We consider 7 crystals that contain lanthanum. Their minimum optical phonon frequency, lattice thermal conductivity at 300 K, maximum zone-centre phonon frequency without LO shift and effective electron mass, given in the table, are results of PBEsol calculations carried out in Quantum ESPRESSO.

| crystal | min. optical phonon at Γ (cm⁻¹) | lattice thermal conductivity at 300 K (W/(m K)) | max. phonon at Γ, no LO shift (cm⁻¹) | electron mass (mₑ) |
|---|---|---|---|---|
| LaClO (P4/nmm) | 114.57 | 5.10 | 461.2 | 0.68 |
| KLaO2 (R-3m) | 88.87 | 4.76 | 413.8 | 0.81 |
| RbLaO2 (R-3m) | 61.64 | 4.49 | 411.6 | 0.68 |
| La2SO2 (P-3m1) | 105.50 | 11.42 | 404.2 | 0.92 |
| LaSF (P4/nmm) | 89.93 | 4.77 | 334.4 | 0.44 |
| RbLaS2 (R-3m) | 68.60 | 3.07 | 237.4 | 0.63 |
| RbLaSe2 (R-3m) | 66.28 | 2.47 | 163.5 | 0.59 |

Of the crystals in the table, La2SO2 has the highest lattice thermal conductivity at 300 K, at 11.42 W/(m K), and RbLaSe2 the lowest, at 2.47 W/(m K). A general tendency may be observed here: the higher the minimum optical phonon frequency, the higher, as a rule, the lattice thermal conductivity at 300 K. One exception is LaClO. Its minimum optical phonon frequency of 114.57 cm⁻¹ exceeds the 105.50 cm⁻¹ of La2SO2, while its lattice thermal conductivity at 300 K, at 5.10 W/(m K), is lower than that of La2SO2, at 11.42 W/(m K). The series RbLaO2 4.49 W/(m K), RbLaS2 3.07 W/(m K), RbLaSe2 2.47 W/(m K) differs only in one element, taken from successive rows of the same group. Along it, the lattice thermal conductivity at 300 K decreases throughout. For the 3 crystals that contain rubidium, the mean lattice thermal conductivity at 300 K amounts to 3.34 W/(m K), compared with 6.51 W/(m K) for the remainder of the table.